What follows is a table of elastic constant C11, Young's modulus, maximum atomic spin moment and band gap for 6 crystals of space group Fd-3m, computed with PBE in the unnamed code.

| crystal | C11 (GPa) | Young's modulus (GPa) | max. spin moment of an atom (μB) | band gap (eV) |
|---|---|---|---|---|
| MnTe2 | 40 | 32.4 | 3.154 | 0.0 |
| MnSe2 | 51 | 41.8 | 2.921 | 0.0 |
| MnS2 | 68 | 57.3 | 2.756 | 0.0 |
| Co | 278 | 213.7 | 1.860 | 0.0 |
| Rh | 280 | 206.1 | 0.828 | 0.0 |
| Ni | 255 | 201.6 | 0.597 | 0.0 |

As a rough guide, the crystals whose Young's modulus is higher are mostly also the ones whose elastic constant C11 is higher. An example that does not fit is Co, whose Young's modulus of 213.7 GPa is higher than the 206.1 GPa of Rh, while its elastic constant C11, at 278 GPa, is lower than the 280 GPa of Rh. Take MnS2 57.3 GPa, MnSe2 41.8 GPa, MnTe2 32.4 GPa. Only one element is replaced each time, by the next one down the same group, and the Young's modulus goes down at each step. Of the crystals in the table, Co has the highest Young's modulus (213.7 GPa) and MnTe2 the lowest Young's modulus (32.4 GPa). Among the 3 crystals that contain manganese, the Young's modulus averages 43.8 GPa, while the other crystals average 207.1 GPa.

The band gaps from PBE usually fall below measured values.